Calculations with SevenNet-l3i5 in SevenNet 0.13.0 have given us the volume per atom and shear modulus of 15 crystals that contain phosphorus, which are set out in the table below.

```
crystal,volume per atom (Å³),shear modulus (GPa)
Rb2Cd8AsP5 (P2/m),26.6,15.65
Ga5AsP4 (Imm2),21.3,37.16
Nb4BPO2 (P-3m1),12.4,68.53
RbK2Ti3P3Br6 (P-62m),29.8,10.18
NbP (rock salt),16.4,38.05
Y4PTe3 (Pm-3m),27.8,23.41
In4As3P (P-43m),28.8,23.97
Al2GaInP4 (P3m1),22.1,36.54
HfTiSbP (P3m1),19.5,45.73
Al2AsP (F-43m),22.0,35.60
Y4PSe3 (Pm-3m),23.8,32.33
TaNb2VP4 (Cm),15.5,94.38
Al4SbP3 (Amm2),22.9,33.67
In4AsP3 (P-43m),27.2,31.12
Al2Ga2As3P (Fmm2),22.9,32.00
```

Of all the entries, RbK2Ti3P3Br6 shows the largest volume per atom, namely 29.8 Å³, and Nb4BPO2 the smallest, namely 12.4 Å³. On the whole, crystals with a larger volume per atom tend to have a lower shear modulus, although the trend is not without exceptions. Against this trend, In4As3P combines a larger volume per atom than Rb2Cd8AsP5 (28.8 Å³ versus 26.6 Å³) with a shear modulus that is higher (23.97 GPa versus 15.65 GPa). Taking the mean volume per atom separately, we obtain 14.8 Å³ for the 3 crystals that contain niobium and 24.6 Å³ for all others. Whether each of these crystals can be prepared is not something the calculations can answer, and a number of them exist only on paper.